Density and volume per atom of crystals of two elements

We calculate the density and volume per atom of 12 crystals of two elements with Stillinger-Weber, using LAMMPS, and collect the results below. The mean atomic mass column reflects the formula of each crystal, not a computed value.

| crystal | structure | density (g/cm³) | volume per atom (Å³) | mean atomic mass (u) |
|---|---|---|---|---|
| GaN | P4_2/mnm | 5.54 | 12.6 | 42 |
| GaN | zinc blende | 6.05 | 11.5 | 42 |
| ZnS | P3m1 | 4.10 | 19.7 | 49 |
| ZnSe | R3m | 5.26 | 22.8 | 72 |
| CdS | P3m1 | 4.83 | 24.8 | 72 |
| CdS | P6_3mc | 4.83 | 24.8 | 72 |
| ZnTe | wurtzite | 5.64 | 28.4 | 96 |
| ZnTe | R3m | 5.64 | 28.4 | 96 |
| CdTe | wurtzite | 5.86 | 34.0 | 120 |
| CdTe | P3_121 | 6.22 | 32.1 | 120 |
| HgTe | P6_3mc | 8.08 | 33.7 | 164 |
| HgTe | P6_422 | 8.70 | 31.3 | 164 |

The density and the mean atomic mass mostly increase together across the table. One exception is GaN (zinc blende) compared with ZnSe. Its density is higher (6.05 g/cm³ against 5.26 g/cm³), while its mean atomic mass is lower (42 u against 72 u).

The larger volume per atom of ZnSe explains why it is less dense than GaN (zinc blende) despite its heavier atoms. Each atom of ZnSe occupies 22.8 Å³, compared with 11.5 Å³ in GaN (zinc blende), and density is mean atomic mass divided by volume per atom. The pair of GaN (P4_2/mnm) and CdS (P3m1) likewise runs against the trend. Although GaN (P4_2/mnm) has a higher density (5.54 g/cm³, against 4.83 g/cm³), its mean atomic mass is lower, at 42 u compared with 72 u for CdS (P3m1). Density is mean atomic mass divided by volume per atom. For CdS (P3m1) the volume per atom is 24.8 Å³, against 12.6 Å³ for GaN (P4_2/mnm), and this is enough to make CdS (P3m1) the less dense crystal although its atoms are heavier.